### Results for crystals that contain aluminium: calculated mean nearest-neighbour distance, minimum direct gap and formation energy

This table reports calculated mean nearest-neighbour distance, minimum direct gap and formation energy for 12 crystals that contain aluminium. All values come from r2SCAN+rVV10 calculations performed in VASP.

```
crystal             mean nearest-neighbour distance (Å)  minimum direct gap (eV)  formation energy (eV/atom)
Al2GaP2N (P3m1)                                  2.1502                    0.515                     -0.6005
AlGaIn2As4 (P-42m)                               2.5068                    0.774                     -0.4198
Al2SbP (P-4m2)                                   2.4717                    0.893                     -0.3994
AlBP2 (P-4m2)                                    2.1161                    1.002                     -0.3396
Al2TeSe (P3m1)                                   2.5492                    1.839                     -0.5937
AlInP2 (Cm)                                      2.4027                    1.963                     -0.5306
Al2GaAs3 (Imm2)                                  2.4505                    2.007                     -0.5462
AlGaAg2S4 (I-4)                                  2.3283                    2.020                     -0.8076
Al2GaP3 (Imm2)                                   2.3617                    2.169                     -0.6537
AlGa2BN4 (P3m1)                                  1.7704                    3.062                     -0.6652
AlInO3 (R3m)                                     1.9318                    3.139                     -2.6382
AlBN2 (Pmm2)                                     1.5335                    3.317                     -1.0233
```

An inverse relation between minimum direct gap and formation energy is apparent. Crystals whose minimum direct gap is larger generally have a lower formation energy, though not in every case. One departure from the trend concerns AlBP2 and Al2GaP2N. With 1.002 eV against 0.515 eV, AlBP2 has the larger minimum direct gap, but its formation energy (-0.3396 eV/atom) is higher than that of Al2GaP2N (-0.6005 eV/atom). With a minimum direct gap of 3.317 eV, AlBN2 stands at the top of the set. Al2GaP2N stands at the bottom, with 0.515 eV. The 5 crystals that contain phosphorus have a mean minimum direct gap of 1.308 eV, compared with 2.308 eV for the remaining ones.